Table of volume per atom, formation energy and density for crystals of space group P3m1

This table gives calculated volume per atom, formation energy and density for 8 crystals of space group P3m1. The method is PBEsol, and the program is GPAW 26.7.0. The column of mean atomic masses is derived from the formulas rather than computed. A calculated result does not mean that the crystal can be made. Some of these crystals are so far only on paper.

```
crystal,volume per atom (Å³),formation energy (eV/atom),mean atomic mass (u),density (g/cm³)
Hf4PtSnC4,17.25,-0.123,107.6,10.36
Hf2AlCu,18.06,-0.027,111.9,10.28
Cu2AgSn,16.34,0.213,88.4,8.98
HgPbTeS,32.69,-0.247,141.9,7.21
BaGaSn4,27.79,-0.339,113.6,6.79
Ge2C,14.88,0.452,52.4,5.85
Al2GaSb2As,27.05,-0.165,73.7,4.52
HfTiSn2O8,27.98,-2.190,49.3,2.93
```

The volume per atom and the formation energy tend to move in opposite directions: a larger volume per atom usually comes with a lower formation energy. The tendency does not hold for Hf2AlCu and Hf4PtSnC4. The volume per atom of Hf2AlCu is larger (18.06 Å³ against 17.25 Å³), but its formation energy is higher (−0.027 eV/atom against −0.123 eV/atom).